For 8 crystals that contain sulfur, band gap, density and volume per atom were calculated with optB86b-vdW using VASP 6.6.1 and are tabulated below. Unlike the other columns, the mean atomic mass is taken from the formula.

```
crystal    structure  band gap (eV)  mean atomic mass (u)  density (g/cm³)  volume per atom (Å³)
SrS        rock salt            2.4                 59.84             3.67                 27.10
Ti2FeS4       spinel            0.0                 39.97             3.76                 17.66
ZnSnS2           R3m            0.9                 62.05             4.17                 24.72
ScBi2S4I      P4/mmm            0.0                 89.76             4.49                 33.21
Ga4Te2SeS       P3m1            0.2                 80.64             5.01                 26.71
Bi3SbS6         R-3m            0.4                 94.11             6.10                 25.60
TiPbSO2         Amm2            1.1                 63.83             6.72                 15.78
HgS           P3_221            1.2                116.33             8.04                 24.02
```

At 8.04 g/cm³, the density of HgS is the highest density in the table. At 3.67 g/cm³, that of SrS is the lowest density. In most cases a crystal with a higher density also has a higher mean atomic mass.

Compared with ScBi2S4I, TiPbSO2 has the higher density (6.72 g/cm³ against 4.49 g/cm³), yet its mean atomic mass of 63.83 u is lower than the 89.76 u of ScBi2S4I. ScBi2S4I has heavier atoms yet is less dense than TiPbSO2, because they take up more room: 33.21 Å³ per atom against 15.78 Å³.